### Calculated volume per atom, density and minimum direct gap for crystals of space group R3m

Below you find the volume per atom, density and minimum direct gap for 12 crystals of space group R3m. The numbers are calculated values. We used SCAN in VASP 6.6.1. The mean atomic mass is not a calculated result. It follows from the formula.

\begin{tabular}{lrrrr}
\hline
crystal & mean atomic mass (u) & volume per atom (Å³) & density (g/cm³) & minimum direct gap (eV) \\
\hline
Mg2AsI & 63 & 31.7 & 3.28 & 1.2 \\
YAlAsP & 55 & 26.8 & 3.43 & 2.0 \\
GeS & 52 & 20.4 & 4.26 & 0.5 \\
LuAlO3 & 50 & 11.3 & 7.37 & 4.5 \\
AlBAs2 & 47 & 18.2 & 4.29 & 0.9 \\
NaNbO3 & 33 & 12.7 & 4.29 & 3.6 \\
YAlO3 & 33 & 11.7 & 4.64 & 4.7 \\
MgGeN2 & 31 & 12.0 & 4.33 & 0.5 \\
AlBP2 & 25 & 15.9 & 2.60 & 1.9 \\
NaPCO & 20 & 19.7 & 1.73 & 3.4 \\
Al2O3 & 20 & 9.0 & 3.77 & 5.1 \\
AlBN2 & 16 & 8.2 & 3.34 & 4.6 \\
\hline
\end{tabular}

Crystals with a larger volume per atom tend to have a higher mean atomic mass as well. Take NaPCO and LuAlO3. The volume per atom of NaPCO is larger, 19.7 Å³ against 11.3 Å³. But its mean atomic mass is lower, 20 u against 50 u.